Longitudinal speed of sound, shear modulus and formation energy of crystals of space group P3m1 that contain selenium

The table lists the longitudinal speed of sound, shear modulus and formation energy of 14 crystals of space group P3m1 that contain selenium, calculated with PBEsol in SIESTA.

| crystal | longitudinal speed of sound (km/s) | shear modulus (GPa) | formation energy (eV/atom) |
|---|---|---|---|
| Hg2SeS | 3.031 | 10 | -0.28 |
| InCuSeS | 4.040 | 17 | -0.34 |
| ZnCoSeO | 4.293 | 15 | -0.37 |
| Cd8Te4Se3S | 3.425 | 13 | -0.37 |
| ZnCd3Te2Se2 | 3.393 | 13 | -0.39 |
| ZnHgSe2 | 3.239 | 11 | -0.40 |
| Cd8Te4SeS3 | 3.495 | 12 | -0.41 |
| CdHgSeS | 3.409 | 13 | -0.43 |
| Cd8TeSe7 | 3.514 | 14 | -0.53 |
| Cd4SeS3 | 4.036 | 14 | -0.63 |
| MgCdHgSe3 | 3.456 | 12 | -0.68 |
| Zn2SeS | 4.797 | 27 | -0.69 |
| MgCd2SeS2 | 4.266 | 16 | -0.87 |
| LiYTeSe | 3.802 | 24 | -1.54 |

No crystal in the table exceeds the longitudinal speed of sound of Zn2SeS, 4.797 km/s, and none falls below that of Hg2SeS, 3.031 km/s. In general, the longitudinal speed of sound increases with the shear modulus, though not in every case. The trend does not always hold. LiYTeSe has a higher shear modulus than ZnCoSeO (24 GPa against 15 GPa), yet its longitudinal speed of sound is lower: 3.802 km/s compared with 4.293 km/s.